# Computed formation energy and minimum optical phonon frequency in a set of crystals of four elements

Listed here are 12 crystals of four elements together with their formation energy and minimum optical phonon frequency. The values were computed with MACE-MPA-0 in MACE 0.3.16.

```
crystal,structure,formation energy (eV/atom),min. optical phonon at Γ (cm⁻¹)
Sr3Ti2RuO9,P4/mmm,-2.83,-38
Na2TaNbO6,Fm-3m,-2.68,-117
BaCaCu2Se4,P4/mmm,-0.97,29
YScBN3,Imm2,-0.88,-694
ZrNbGe2O8,P-4m2,-2.27,-103
KSn2BiO6,Pmm2,-1.66,-66
ScIn2BN4,Cm,-0.34,-528
GaCdCuO3,P3m1,-1.11,-32
InB5Sb4N2,P3m1,0.44,-359
GaIn2Sb2As,P3m1,-0.16,38
Cu5PS4Cl2,Amm2,-0.30,-42
HfSi3Ge2C2,P3m1,0.03,18
```

- In this table the minimum optical phonon frequency and the formation energy show no clear relation.
- Of all entries, GaIn2Sb2As has the highest minimum optical phonon frequency (38 cm⁻¹) and YScBN3 the lowest (-694 cm⁻¹).
- For the 3 entries that contain boron, the mean minimum optical phonon frequency comes to -527 cm⁻¹. The rest of the table averages -35 cm⁻¹.

Any negative value among the phonon frequencies below stands for an imaginary frequency. It follows that the structure is not stable in this arrangement.